vdW-DF-cx calculations in SIESTA 5.4.2 gave the band gap, elastic constant C12 and volume per atom listed here for 9 crystals that contain magnesium.

```json
[
  {"crystal": "Mg2Si (antifluorite)", "band gap (eV)": 0.31, "C12 (GPa)": 27.28, "volume per atom (Å³)": 21.754},
  {"crystal": "Mg2PCl (R3m)", "band gap (eV)": 0.29, "C12 (GPa)": 41.73, "volume per atom (Å³)": 25.803},
  {"crystal": "MgI2 (CdI2 type)", "band gap (eV)": 3.52, "C12 (GPa)": 13.75, "volume per atom (Å³)": 34.142},
  {"crystal": "LuMg (CsCl type)", "band gap (eV)": 0.00, "C12 (GPa)": 42.30, "volume per atom (Å³)": 25.010},
  {"crystal": "MgHgSe2 (R-3m)", "band gap (eV)": 0.00, "C12 (GPa)": 61.85, "volume per atom (Å³)": 22.366},
  {"crystal": "Mg2PI (R3m)", "band gap (eV)": 1.15, "C12 (GPa)": 32.44, "volume per atom (Å³)": 30.524},
  {"crystal": "MgCl2 (CdI2 type)", "band gap (eV)": 5.60, "C12 (GPa)": 14.88, "volume per atom (Å³)": 22.571},
  {"crystal": "Mg2PBr (R3m)", "band gap (eV)": 0.49, "C12 (GPa)": 37.03, "volume per atom (Å³)": 27.919},
  {"crystal": "MgSe (wurtzite)", "band gap (eV)": 2.69, "C12 (GPa)": 39.49, "volume per atom (Å³)": 27.049}
]
```

Where the band gap is larger, the elastic constant C12 tends to be lower. Compare MgSe and Mg2Si: the band gap is 2.69 eV against 0.31 eV, so larger for MgSe, but the elastic constant C12 of MgSe, 39.49 GPa, is higher than the 27.28 GPa of Mg2Si. At the extremes of elastic constant C12 stand MgHgSe2 with 61.85 GPa and MgI2 with 13.75 GPa.